### Computed density of states near the Fermi level and Fermi velocity of selected crystals of three elements

We report calculated density of states near the Fermi level and Fermi velocity for 13 crystals of three elements. Calculations used WC in Elk. The calculations used structures relaxed at the PBE level. Mean atomic mass is determined by the formula and was not computed.

```
crystal,structure,DOS within 0.2 eV of the Fermi level (states/eV per atom),mean Fermi velocity (×10⁵ m/s),mean atomic mass (u)
WMoN2,P-3m1,0.448,7.222,77.0
HfNbC2,P4/mmm,0.305,6.980,73.9
Ti2CN,P4/mmm,0.318,5.928,30.4
ZrTaSi2,Pmmm,0.531,5.663,82.1
Hg2SeS,R-3m,0.490,5.597,128.1
LaGePb,P-6m2,0.619,5.252,139.6
NbVW2,P2/m,0.801,4.842,127.9
Si2GeC,P-4m2,0.204,4.742,35.2
Al2NiRh,P4/mmm,0.440,4.497,53.9
TiWSi2,P-6m2,0.435,4.422,72.0
TiMoSi2,P-6m2,0.469,3.956,50.0
CoNiTe2,P-3m1,0.791,3.342,93.2
HfNbC2,P-6m2,0.708,2.973,73.9
```

Crystals with a higher mean atomic mass tend to have a higher density of states near the Fermi level. Compared with TiMoSi2, HfNbC2 (P4/mmm) has a higher mean atomic mass (73.9 u against 50.0 u), while its density of states near the Fermi level is lower (0.305 states/eV per atom against 0.469 states/eV per atom). Crystals that contain carbon (4 in total) show a mean density of states near the Fermi level of 0.384 states/eV per atom, compared with 0.558 states/eV per atom for the others.